### Crystals that contain silver: band gaps

For 14 crystals that contain silver we have calculated the band gaps with HSE06, using VASP, and the results are collected in the following table. The crystal structures had been relaxed beforehand with another method, PBEsol. The mean atomic mass needs no calculation of this kind, since the formula determines it.

| crystal | structure | mean atomic mass (u) | band gap (eV) |
|---|---|---|---|
| RbHfAgTe3 | P2_1/m | 125.8 | 0.8 |
| InAgTeSe | P1 | 107.3 | 0.0 |
| AgBi2S3Br | P2_1/m | 100.3 | 1.3 |
| AlAgTe2 | P3m1 | 97.5 | 0.0 |
| AgBiO2 | P4mm | 87.2 | 0.8 |
| Cs2AgBiCl6 | I4/mmm | 79.5 | 2.7 |
| LiAg2Br3 | Cmmm | 77.1 | 2.2 |
| Ag2ClF | P4/mmm | 67.5 | 1.7 |
| CuAgO | Cmme | 62.5 | 1.6 |
| AgMo2BiO8 | I-4 | 53.1 | 3.4 |
| Sr2AgIO6 | Fm-3m | 50.6 | 0.8 |
| MgAg2SiS4 | P1 | 49.5 | 2.5 |
| AlAg2BS4 | I-4 | 47.7 | 3.3 |
| AgHF2 | R-3m | 36.7 | 3.6 |

It is useful to split the table. The 3 crystals that contain tellurium average 0.3 eV in band gap, while the others average 2.2 eV. A higher mean atomic mass mostly goes together with a smaller band gap in this table, although some crystals depart from this. Exceptions exist, and Cs2AgBiCl6 and Sr2AgIO6 provide one. Although Cs2AgBiCl6 has the higher mean atomic mass of the two, 79.5 u against 50.6 u, its band gap of 2.7 eV is larger than that of Sr2AgIO6, 0.8 eV.